## Effective electron mass and electron affinity results for single layers

For 8 single layers, the effective electron mass and electron affinity were calculated at the LDA level in GPAW 26.7.0. The results are tabulated below. Structural relaxation had been done separately, with r2SCAN+D3(BJ).

```
crystal,electron mass (mₑ),electron affinity (eV)
AlSe,0.32,3.8
ZnPS3,0.25,4.1
PbF4,1.07,8.0
MoS2,0.44,4.6
BiSbS2I2,0.26,4.1
MoSeS,0.50,4.3
BiBr3,0.55,4.2
SiP2,0.26,4.2
```

A larger electron affinity mostly went together with a larger effective electron mass. The trend did not hold for MoS2 compared with BiBr3. Although MoS2 had the larger electron affinity (4.6 eV versus 4.2 eV), its effective electron mass (0.44 mₑ) was smaller than that of BiBr3 (0.55 mₑ). The electron affinity ranged from 3.8 eV for AlSe to 8.0 eV for PbF4.